Computed density and volume per atom, crystals of four elements

Here we list 10 crystals of four elements together with their density and volume per atom. The values are results of PET-MAD-S 1.6+D3(BJ) calculations that we run in UPET. The formula gives the mean atomic mass, so no calculation enters it.

```json
[
  {"crystal": "LuYAl2O6 (R32)", "mean atomic mass (u)": 41.38, "density (g/cm³)": 6.951, "volume per atom (Å³)": 9.886},
  {"crystal": "LiSn2BiO6 (R3)", "mean atomic mass (u)": 54.93, "density (g/cm³)": 7.338, "volume per atom (Å³)": 12.431},
  {"crystal": "Al7As2P3N2 (Cm)", "mean atomic mass (u)": 32.83, "density (g/cm³)": 3.152, "volume per atom (Å³)": 17.294},
  {"crystal": "GaCd2AuS4 (I-42m)", "mean atomic mass (u)": 77.47, "density (g/cm³)": 5.630, "volume per atom (Å³)": 22.851},
  {"crystal": "ZrHf2Se2S4 (P3m1)", "mean atomic mass (u)": 81.60, "density (g/cm³)": 5.813, "volume per atom (Å³)": 23.310},
  {"crystal": "TiSn3Se6S2 (P3m1)", "mean atomic mass (u)": 78.50, "density (g/cm³)": 5.353, "volume per atom (Å³)": 24.352},
  {"crystal": "K2InAgCl6 (Fm-3m)", "mean atomic mass (u)": 51.36, "density (g/cm³)": 3.122, "volume per atom (Å³)": 27.315},
  {"crystal": "AsPBr4N2 (Cm)", "mean atomic mass (u)": 56.69, "density (g/cm³)": 3.371, "volume per atom (Å³)": 27.923},
  {"crystal": "Cd2Hg2Te3Se (R3m)", "mean atomic mass (u)": 135.97, "density (g/cm³)": 6.800, "volume per atom (Å³)": 33.203},
  {"crystal": "Cd3Hg3Te5Se (Cm)", "mean atomic mass (u)": 138.00, "density (g/cm³)": 6.798, "volume per atom (Å³)": 33.710}
]
```

- For volume per atom, the values run between 9.886 Å³ for LuYAl2O6 and 33.710 Å³ for Cd3Hg3Te5Se.
- The table shows a tendency for mean atomic mass and volume per atom to rise together.
- One departure is seen for GaCd2AuS4, whose mean atomic mass of 77.47 u is higher than the 51.36 u of K2InAgCl6, while its volume per atom of 22.851 Å³ is smaller than the 27.315 Å³ of K2InAgCl6.
- The 3 crystals that contain cadmium have a mean volume per atom of 29.921 Å³, the others one of 20.359 Å³.